**Crystals that contain chromium: calculated net spin moment per atom and band gap on the k-point mesh**

We calculated the net spin moment per atom and band gap on the k-point mesh of 9 crystals that contain chromium at the PBE+U level with VASP. The values are listed in the table below. Zero stands for any gap under 0.1 eV. The mean atomic mass listed in the table is not a calculated quantity but follows directly from the chemical formula.

```
crystal       structure  net moment per atom (μB)  mean atomic mass (u)  gap on the k-point mesh (eV)
CrCuPtF6          P-31c                     0.556                 47.18                           0.1
Sr2Cr2CoO6       I4/mmm                     0.870                 39.47                           0.0
Sr5Cr3Co2O14         P1                     0.250                 39.00                           1.2
Ca6CrCo3O12         R32                     0.136                 30.06                           1.5
MgCrFeO4           C2/c                     0.000                 28.02                           2.5
CrNi2P2O8        P2_1/c                     0.000                 27.64                           2.5
NaV2CrO7           P2/c                     0.273                 26.26                           2.1
NaCrAlO4          P2_13                     0.286                 23.71                           2.1
LiCrF5           P2_1/c                     0.000                 21.99                           2.0
```

Crystals with a larger band gap on the k-point mesh generally have a smaller net spin moment per atom, although the trend is not without exceptions. The trend does not hold for NaCrAlO4 and Ca6CrCo3O12. The band gap on the k-point mesh is larger for NaCrAlO4 (2.1 eV) than for Ca6CrCo3O12 (1.5 eV), but the net spin moment per atom of NaCrAlO4, 0.286 μB, is larger than the 0.136 μB of Ca6CrCo3O12.